Films with (100) faces: ionisation energy and band gap

Here we collect 7 films with (100) faces. For each, the ionisation energy and band gap were calculated with HSEsol, using the unnamed plane-wave code. We take the crystal structures as relaxed earlier with HSE06.

```
crystal           crystal structure    film  ionisation energy (eV)  band gap (eV)
Zn2GeSnAs4(100)                 I-4  11.5 Å                     5.4            0.9
MgSn2Pb2Se5(100)               Imm2   8.3 Å                     4.8            1.5
MgZn2Hg2Te5(100)              I-4m2   4.5 Å                     5.6            2.3
Mg2InCuS4(100)                I-42m   8.4 Å                     5.8            2.3
Zn4CdTeSe4(100)                Imm2   8.2 Å                     6.0            2.4
Zn4CdTe4Se(100)                Imm2   6.4 Å                     5.9            2.5
ScHfTaO6(100)                P4_2nm   7.2 Å                     8.8            5.0
```

For the ionisation energy, the two extremes are ScHfTaO6(100), at 8.8 eV, and MgSn2Pb2Se5(100), at 4.8 eV. Crystals with a higher ionisation energy mostly have a larger band gap as well, although this is a tendency rather than a strict rule. Compare Zn2GeSnAs4(100) with MgSn2Pb2Se5(100). Although the ionisation energy of Zn2GeSnAs4(100) (5.4 eV) is higher than that of MgSn2Pb2Se5(100) (4.8 eV), the band gap of Zn2GeSnAs4(100) (0.9 eV) is smaller than that of MgSn2Pb2Se5(100) (1.5 eV). For the 3 crystals that contain magnesium, the mean ionisation energy comes to 5.4 eV. The remaining crystals average 6.5 eV.